Values of minimum optical phonon frequency and mean nearest-neighbour distance are given for 8 crystals of space group P2_1. They were obtained from r2SCAN calculations run in the unnamed code.

| crystal | min. optical phonon at Γ (cm⁻¹) | mean nearest-neighbour distance (Å) |
|---|---|---|
| CsPH2O4 | 45 | 1.459 |
| SiGeO4 | 69 | 1.657 |
| YNbO4 | 100 | 2.013 |
| HfSiN2O | 113 | 1.738 |
| ZrSiN2O | 119 | 1.744 |
| Co2SiGe | 122 | 2.318 |
| Ru2SiGe | 139 | 2.410 |
| NiRuSi2 | 144 | 2.364 |

The minimum optical phonon frequency is highest for NiRuSi2 and lowest for CsPH2O4, at 144 cm⁻¹ and 45 cm⁻¹ respectively. Crystals with a higher minimum optical phonon frequency tend to have a larger mean nearest-neighbour distance. A deviation: HfSiN2O has minimum optical phonon frequency 113 cm⁻¹ and mean nearest-neighbour distance 1.738 Å, while YNbO4 has minimum optical phonon frequency 100 cm⁻¹ and mean nearest-neighbour distance 2.013 Å. Although the minimum optical phonon frequency of HfSiN2O is higher, its mean nearest-neighbour distance is smaller.